The table lists the ionisation energy, minimum direct gap and electron affinity of 14 films with (010) faces. The values were calculated with r2SCAN in VASP. The calculations used structures relaxed beforehand with PBEsol.

```
crystal             crystal structure    film  ionisation energy (eV)  minimum direct gap (eV)  electron affinity (eV)
V2O5(010)                        Pmmn  17.3 Å                    6.92                    1.758                    5.62
Al2GaIn3As3P3(010)                 Cm  18.4 Å                    5.44                    1.679                    4.08
Ga2HgSe2(010)                    C2/m   3.7 Å                    5.23                    1.628                    3.75
TiO2(010)                        Pbca   4.6 Å                    8.47                    3.808                    4.71
Sb4Te5Se(010)                      Cm   8.5 Å                    4.99                    1.010                    4.05
MgZn3O4(010)                       Cm   8.1 Å                    6.08                    2.181                    3.90
NaHO(010)                      P2_1/m   8.4 Å                    4.44                    3.340                    1.13
Sb4Te3Se3(010)                   C2/m   4.1 Å                    5.24                    1.627                    3.64
ScAlN2(010)                      Pmmn   4.4 Å                    3.99                    1.974                    2.03
Ca2ZrSnS6(010)                 P2_1/c  10.5 Å                    6.31                    1.200                    5.14
Al2GaAsP2(010)                   Imm2  11.7 Å                    5.56                    1.960                    4.24
Al2B2PN3(010)                      Cm   6.7 Å                    5.09                    2.076                    3.10
LiC(010)                         Immm   7.2 Å                    6.42                    3.173                    3.40
TaNbO5(010)                    P2_1/m   3.8 Å                    7.03                    3.238                    3.92
```

Crystals with a higher ionisation energy mostly have a larger electron affinity as well. Compare LiC(010) and Sb4Te5Se(010). The ionisation energy is 6.42 eV for LiC(010) and 4.99 eV for Sb4Te5Se(010). The electron affinity is 3.40 eV for LiC(010) and 4.05 eV for Sb4Te5Se(010). So LiC(010) has the higher ionisation energy but the smaller electron affinity. V2O5(010) has the largest electron affinity in the table (5.62 eV). The smallest belongs to NaHO(010) (1.13 eV).